### Calculated bulk modulus and mean nearest-neighbour distance for crystals that contain platinum

The table lists the bulk modulus and mean nearest-neighbour distance of 8 crystals that contain platinum, calculated with PBE in SIESTA 5.4.2.

\begin{tabular}{lrr}
\hline
crystal & bulk modulus (GPa) & mean nearest-neighbour distance (Å) \\
\hline
PtP2 (Pa-3) & 184.5 & 2.2796 \\
CoPt3Si4 (Pm) & 179.4 & 2.3811 \\
PdPtSi (half-Heusler) & 175.2 & 2.4845 \\
PtIr3 (Cu3Au type) & 313.6 & 2.7536 \\
AgPt (P4/mmm) & 145.5 & 2.7885 \\
MgPt2 (cubic Laves) & 161.9 & 2.8051 \\
LaPt2 (cubic Laves) & 153.6 & 2.9351 \\
Cs2PtI6 (Fm-3m) & 13.7 & 3.0228 \\
\hline
\end{tabular}

In general, a higher bulk modulus goes with a smaller mean nearest-neighbour distance in this table. One exception is PtIr3 compared with CoPt3Si4. Its bulk modulus of 313.6 GPa exceeds the 179.4 GPa of CoPt3Si4, while its mean nearest-neighbour distance of 2.7536 Å is larger than the 2.3811 Å of CoPt3Si4. The mean nearest-neighbour distance ranges from 2.2796 Å for PtP2 to 3.0228 Å for Cs2PtI6.